Crystals of space group P3m1 that contain tellurium, computed band gap, density and volume per atom

This table holds calculated band gap, density and volume per atom for 8 crystals of space group P3m1 that contain tellurium. The calculations used PBE as implemented in the unnamed code. Mean atomic mass is taken from the formula, not from the calculations.

| crystal | band gap (eV) | density (g/cm³) | volume per atom (Å³) | mean atomic mass (u) |
|---|---|---|---|---|
| Be5Te2 | 0.0 | 4.286 | 16.6 | 42.89 |
| BeCd4Te | 0.0 | 6.663 | 24.4 | 97.71 |
| BeTe2 | 0.0 | 4.971 | 29.4 | 88.07 |
| SiBi2Te5 | 0.0 | 7.219 | 31.2 | 135.51 |
| Cd3TeSe2 | 0.1 | 5.415 | 31.8 | 103.80 |
| Cd3Te2Se | 0.2 | 5.467 | 34.0 | 111.90 |
| MgCd3Te4 | 0.9 | 5.051 | 35.8 | 108.99 |
| MgCd5Te6 | 0.8 | 5.205 | 35.9 | 112.66 |

In most cases, the band gap is larger where the volume per atom is larger. MgCd5Te6 has a larger volume per atom than MgCd3Te4 (35.9 Å³ against 35.8 Å³). Its band gap is nevertheless smaller: 0.8 eV against 0.9 eV. The mean band gap is 0.4 eV among the 5 crystals that contain cadmium and 0.0 eV among the others.

Band gaps calculated with PBE are usually smaller than measured ones.